Crystals of space group I4mm compared by minimum optical phonon frequency and mean nearest-neighbour distance

This table holds 11 crystals of space group I4mm. Each row gives the minimum optical phonon frequency and mean nearest-neighbour distance, calculated with SevenNet-0 in SevenNet 0.13.0.

| crystal | min. optical phonon at Γ (cm⁻¹) | mean nearest-neighbour distance (Å) |
|---|---|---|
| LaYCdO4 | -160 | 2.14 |
| LaYZnO4 | -136 | 2.09 |
| BaAl2Pb3Bi2O12 | -134 | 2.15 |
| InBiSO2 | -110 | 2.40 |
| BaLaInO4 | -107 | 2.24 |
| ScAlGaN3 | -96 | 2.03 |
| NaNiAgF4 | -31 | 2.09 |
| EuFe2AsP | 76 | 2.41 |
| KCo2SbAs | 78 | 2.55 |
| LuMn2AlAs | 95 | 2.52 |
| VSiGe | 111 | 2.61 |

Crystals with a higher minimum optical phonon frequency mostly have a larger mean nearest-neighbour distance as well. An exception is ScAlGaN3 against LaYCdO4. Its minimum optical phonon frequency is higher (-96 cm⁻¹ against -160 cm⁻¹), yet its mean nearest-neighbour distance is smaller (2.03 Å against 2.14 Å). NaNiAgF4 and InBiSO2 give one more counterexample. Here NaNiAgF4 has the higher minimum optical phonon frequency: -31 cm⁻¹ versus -110 cm⁻¹. But the mean nearest-neighbour distance of NaNiAgF4 is 2.09 Å, and that value is smaller than the 2.40 Å of InBiSO2. A negative entry here does not describe a real negative frequency. It represents an imaginary frequency. When one appears, the structure is not stable in this form.